# The band gap, formation energy and mean nearest-neighbour distance of crystals of space group Cm that contain bromine

For 10 crystals of space group Cm that contain bromine, the band gap, formation energy and mean nearest-neighbour distance were computed with PBE in GPAW 26.7.0, and the results appear in the table.

```json
[
  {"crystal": "In4Se2SBr", "band gap (eV)": 0.0, "formation energy (eV/atom)": -0.39, "mean nearest-neighbour distance (Å)": 2.7924},
  {"crystal": "K4P3Br3", "band gap (eV)": 1.8, "formation energy (eV/atom)": -0.95, "mean nearest-neighbour distance (Å)": 2.8224},
  {"crystal": "InCd2SbS4Br2", "band gap (eV)": 1.3, "formation energy (eV/atom)": -0.59, "mean nearest-neighbour distance (Å)": 2.6090},
  {"crystal": "Cs2Sn4Br5Cl5", "band gap (eV)": 2.9, "formation energy (eV/atom)": -1.25, "mean nearest-neighbour distance (Å)": 2.8300},
  {"crystal": "Mn2PBr", "band gap (eV)": 0.0, "formation energy (eV/atom)": -0.34, "mean nearest-neighbour distance (Å)": 2.3994},
  {"crystal": "Cs4P3Br3", "band gap (eV)": 2.0, "formation energy (eV/atom)": -1.02, "mean nearest-neighbour distance (Å)": 3.0438},
  {"crystal": "CsGeBr2Cl", "band gap (eV)": 1.4, "formation energy (eV/atom)": -1.29, "mean nearest-neighbour distance (Å)": 2.7809},
  {"crystal": "Rb2Sn4Br5Cl5", "band gap (eV)": 2.8, "formation energy (eV/atom)": -1.23, "mean nearest-neighbour distance (Å)": 2.8203},
  {"crystal": "V5P4Br4", "band gap (eV)": 0.0, "formation energy (eV/atom)": -0.48, "mean nearest-neighbour distance (Å)": 2.4011},
  {"crystal": "ZnFePBr", "band gap (eV)": 0.0, "formation energy (eV/atom)": -0.10, "mean nearest-neighbour distance (Å)": 2.4502}
]
```

Among these crystals, Cs4P3Br3 had the largest mean nearest-neighbour distance, at 3.0438 Å, and Mn2PBr the smallest, at 2.3994 Å. The mean nearest-neighbour distance and the band gap tended to go up together in this table. A counterexample came from In4Se2SBr and InCd2SbS4Br2: with 2.7924 Å the mean nearest-neighbour distance of In4Se2SBr was larger than the 2.6090 Å of InCd2SbS4Br2, but its band gap of 0.0 eV was smaller than 1.3 eV.